I ran PBEsol calculations in the unnamed code for 6 crystals of space group P-3m1 that contain nitrogen, and the table gives the resulting density of states near the Fermi level, Drude plasma energy, lattice parameter a and electron mean free path at 300 K.

```
crystal  DOS within 0.2 eV of the Fermi level (states/eV per atom)  Drude plasma energy (eV)   a (Å)  electron mean free path at 300 K (nm)
Hf3CN2                                                       0.270                       7.6  3.2144                                    7.3
Zr3CN2                                                       0.303                       7.2  3.2515                                    6.7
Ti3CN2                                                       0.371                       6.6  2.9941                                    5.4
Sc2HfN3                                                      0.174                       5.4  3.1645                                   12.4
Sc2ZrN3                                                      0.172                       5.0  3.1774                                   10.6
Sc2TiN3                                                      0.222                       4.5  3.0811                                    8.0
```

The electron mean free path at 300 K and the density of states near the Fermi level tended to move in opposite directions: where the electron mean free path at 300 K was longer, the density of states near the Fermi level was mostly lower. This did not hold for Sc2HfN3 compared with Sc2ZrN3. With a longer electron mean free path at 300 K of 12.4 nm against 10.6 nm, Sc2HfN3 still had a higher density of states near the Fermi level, 0.174 states/eV per atom against 0.172 states/eV per atom. Averaged over the 3 crystals that contain carbon, the electron mean free path at 300 K was 6.5 nm. For the others the mean was 10.3 nm. With only one element replaced by the next one down its group, the electron mean free path at 300 K went up each time (Sc2TiN3 8.0 nm, Sc2ZrN3 10.6 nm, Sc2HfN3 12.4 nm).